# The mean nearest-neighbour distance and work function of films with (110) faces

For 15 films with (110) faces, the table gives the mean nearest-neighbour distance and work function. The values come from calculations with PBE, carried out in the unnamed code.

```
crystal,crystal structure,film,mean nearest-neighbour distance (Å),work function (eV)
In2Au(110),antifluorite,11.8 Å,2.88,4.182
MgTiTlAg(110),F-43m,12.0 Å,2.86,4.111
ScAuSn(110),half-Heusler,11.5 Å,2.78,4.132
CoAu(110),P4/mmm,5.9 Å,2.67,4.901
NiPt(110),P4/mmm,9.6 Å,2.60,5.265
WAs2(110),C2/m,12.4 Å,2.55,4.773
HfTiSi2Ge2(110),F222,6.5 Å,2.53,4.574
Zn2NiPd(110),Pmmm,6.5 Å,2.52,4.689
TiZn2Ni2Au(110),P4mm,4.2 Å,2.48,4.337
In3As2N(110),–,"13 Å, N at the surface",2.43,4.555
NaCr2S4(110),P2/m,11.9 Å,2.38,4.906
NiSi2(110),fluorite,13.5 Å,2.32,4.675
Ta3Mo3N4(110),P4mm,8.6 Å,2.10,3.513
ZrTi3VN5(110),I4mm,6.5 Å,2.05,2.868
WB(110),I4_1/amd,6.7 Å,2.02,4.612
```

Of all crystals in the table, NiPt(110) has the largest work function, at 5.265 eV. The smallest work function belongs to ZrTi3VN5(110), at 2.868 eV. Within this set, knowing the mean nearest-neighbour distance of a crystal says little about its work function. Averaged over the 3 crystals that contain nitrogen, the work function is 3.645 eV. For the remaining crystals the mean is 4.596 eV. Similar mean nearest-neighbour distances need not mean similar work functions. For ZrTi3VN5(110) and WB(110) the mean nearest-neighbour distance is 2.05 Å and 2.02 Å, while the work function is 2.868 eV and 4.612 eV.